**Density of states near the Fermi level, surface energy and mean nearest-neighbour distance of films with (001) faces**

Below are the density of states near the Fermi level, surface energy and mean nearest-neighbour distance of 9 films with (001) faces. Each value comes from a WC calculation carried out in SIESTA.

```
crystal	crystal structure	film	DOS within 0.2 eV of the Fermi level (states/eV per atom)	surface energy (J/m²)	mean nearest-neighbour distance (Å)
AgW2(001)	Fmmm	20.8 Å	0.8	4.20	2.7056
VNi2(001)	Immm	3.8 Å	2.0	3.48	2.4906
FeCo(001)	Cmme	7.9 Å	1.3	3.11	2.3756
Al2CoNi(001)	P2_1	13.7 Å	0.7	2.83	2.3771
CrO2(001)	P4_2/mnm	7.2 Å	0.1	1.91	1.7775
PdSi(001)	Pnma	9.3 Å	0.5	1.88	2.4292
TiAl2(001)	I4_1/amd	12.1 Å	0.5	1.84	2.7224
MoO2(001)	P4_2/mnm	6.7 Å	0.2	1.73	1.9218
VO2(001)	P4_2/mnm	7.0 Å	0.4	1.59	1.8238
```

On the whole, the surface energy is higher where the density of states near the Fermi level is higher, although the rule is not strict. One exception is TiAl2(001), which has a higher density of states near the Fermi level than CrO2(001) (0.5 states/eV per atom against 0.1 states/eV per atom) but a lower surface energy (1.84 J/m² against 1.91 J/m²).